## A table of minimum direct gap and maximum zone-centre phonon frequency without LO shift for crystals that contain hafnium

We calculated the minimum direct gap and maximum zone-centre phonon frequency without LO shift of 8 crystals that contain hafnium with PBE+U, using the unnamed code, and collected the results in the table.

```
crystal    structure  minimum direct gap (eV)  max. phonon at Γ, no LO shift (cm⁻¹)
HfGeO4         F-43m                    4.459                                   989
Zr2HfSiO8       Cmm2                    2.566                                   786
HfGeO4          Cmmm                    1.500                                   770
SrCaHf2O6       Cmmm                    3.718                                   756
HfGeO4         P-4m2                    1.030                                   699
HfTiO4         P-4m2                    2.836                                   669
ZrHfO4         P-4m2                    4.337                                   634
La2HfPbO6        R-3                    2.781                                   628
```

HfGeO4 (F-43m) has the highest maximum zone-centre phonon frequency without LO shift, 989 cm⁻¹, and La2HfPbO6 the lowest, 628 cm⁻¹. There is no clear tendency between maximum zone-centre phonon frequency without LO shift and minimum direct gap among these crystals.